### Calculated surface energy and mean nearest-neighbour distance for films that contain gallium

Calculations with PET-OMat-S in UPET give the surface energy and mean nearest-neighbour distance shown here. The set holds 11 films that contain gallium.

```
crystal,crystal structure,film,surface energy (J/m²),mean nearest-neighbour distance (Å)
Ga2In3(100),I4/mmm,3.4 Å,0.5,2.9767
CaGa2(10-10),P6_3/mmc,3.8 Å,0.9,2.7208
AlGa4Sb5(100),Imm2,8.8 Å,0.5,2.6818
GaAuTe2(11-20),R3m,4.5 Å,0.0,2.6175
AlGaSbAs(010),Cm,6.3 Å,0.5,2.5254
Ta4GaSe8(001),F-43m,15.5 Å,0.3,2.5152
TiGaNi(10-10),P-62m,5.8 Å,2.1,2.4809
Ga2InAs2P(11-20),P3m1,8.2 Å,0.5,2.4630
GaP(110),zinc blende,9.6 Å,0.7,2.3635
GaBAs2(11-20),P3m1,5.6 Å,0.4,2.1618
AlGaO3(11-20),R3c,7.3 Å,1.5,1.8580
```

Of all the crystals here, Ga2In3(100) has the largest mean nearest-neighbour distance. Its value is 2.9767 Å. The smallest mean nearest-neighbour distance is that of AlGaO3(11-20), 1.8580 Å. Knowing the mean nearest-neighbour distance of a crystal here does not help predict its surface energy. TiGaNi(10-10) and Ga2InAs2P(11-20) have nearly the same mean nearest-neighbour distance, 2.4809 Å and 2.4630 Å. Their surface energy differs clearly: 2.1 J/m² against 0.5 J/m².